For 11 crystals with the spinel structure, the net spin moment per atom, formation energy and lattice parameter a given below were obtained from PBEsol calculations performed with VASP 6.6.1.

| crystal | net moment per atom (μB) | formation energy (eV/atom) | a (Å) |
|---|---|---|---|
| V2MnO4 | 1.2 | -2.045 | 8.4090 |
| HfFe2O4 | 1.1 | -1.937 | 8.6256 |
| MgFe2O4 | 1.2 | -1.618 | 8.3893 |
| Co2SiO4 | 0.9 | -1.614 | 8.0565 |
| TiCu2O4 | 0.3 | -1.552 | 8.3458 |
| CaTi2S4 | 0.3 | -1.449 | 10.5922 |
| GaFe2O4 | 1.3 | -1.442 | 8.3633 |
| LiCo2O4 | 0.1 | -1.427 | 7.9311 |
| MnFe2O4 | 1.0 | -1.335 | 8.1346 |
| Co2CuO4 | 0.1 | -1.069 | 8.0062 |
| Fe2GeN4 | 0.6 | -0.059 | 8.0004 |

The data indicate an inverse tendency: where the lattice parameter a is larger, the formation energy is mostly lower. An exception is CaTi2S4: its lattice parameter a (10.5922 Å) is larger than that of MgFe2O4 (8.3893 Å), yet its formation energy (-1.449 eV/atom) is higher than that of MgFe2O4 (-1.618 eV/atom). Comparable values of the lattice parameter a (7.9311 Å for LiCo2O4, 8.0004 Å for Fe2GeN4) are accompanied by distinctly different values of the formation energy (-1.427 eV/atom and -0.059 eV/atom). Of all entries, CaTi2S4 shows the largest lattice parameter a, 10.5922 Å, and LiCo2O4 the smallest, 7.9311 Å.